**Minimum optical phonon frequency, shear modulus and bulk modulus of crystals that contain boron**

Here are 17 crystals that contain boron with their minimum optical phonon frequency, shear modulus and bulk modulus, all calculated with PET-OMat-S in UPET.

| crystal | structure | min. optical phonon at Γ (cm⁻¹) | shear modulus (GPa) | bulk modulus (GPa) |
|---|---|---|---|---|
| FeCoB2 | Imma | 175.02 | 140.69 | 271.54 |
| CoNi3B4 | Pm | 177.78 | 111.66 | 267.17 |
| InB3N4 | P-43m | 245.65 | 119.55 | 254.02 |
| CrNiB8 | P2/m | 191.80 | 167.67 | 248.32 |
| FeCo2NiB2 | Fmm2 | 133.60 | 103.26 | 244.86 |
| Ta5SiB2 | I4/mcm | 126.05 | 174.00 | 244.42 |
| Fe3CoB2 | Fmm2 | 136.11 | 123.75 | 237.16 |
| AlGa2BN4 | R3m | 102.71 | 72.61 | 201.26 |
| VFe7B4 | Cmm2 | 68.59 | 130.29 | 199.47 |
| Mn5Fe5Si2B4 | Cm | 169.80 | 123.05 | 196.10 |
| GaBP2 | P3m1 | 125.28 | 74.24 | 102.00 |
| Zn3Ge3B2C2 | P-6m2 | −102.94 | 40.29 | 101.30 |
| BaMoB2O6 | R-3 | 90.97 | 28.99 | 96.38 |
| ScGe3B3 | R3m | 80.61 | 20.59 | 87.03 |
| Sc6SiSnB | P-6 | 81.34 | 43.49 | 78.01 |
| Ga2BSbAs2 | Cm | 63.27 | 40.64 | 67.90 |
| InB6Sb7 | R3m | 22.51 | 18.35 | 64.62 |

As a rule, though not a strict one, a crystal with a higher bulk modulus also has a higher minimum optical phonon frequency. Against this tendency, Ta5SiB2 has a higher bulk modulus than Mn5Fe5Si2B4 (244.42 GPa against 196.10 GPa) and yet a lower minimum optical phonon frequency (126.05 cm⁻¹ against 169.80 cm⁻¹). I list imaginary phonon frequencies as negative numbers here. Any negative entry therefore means that the structure is not stable in this form.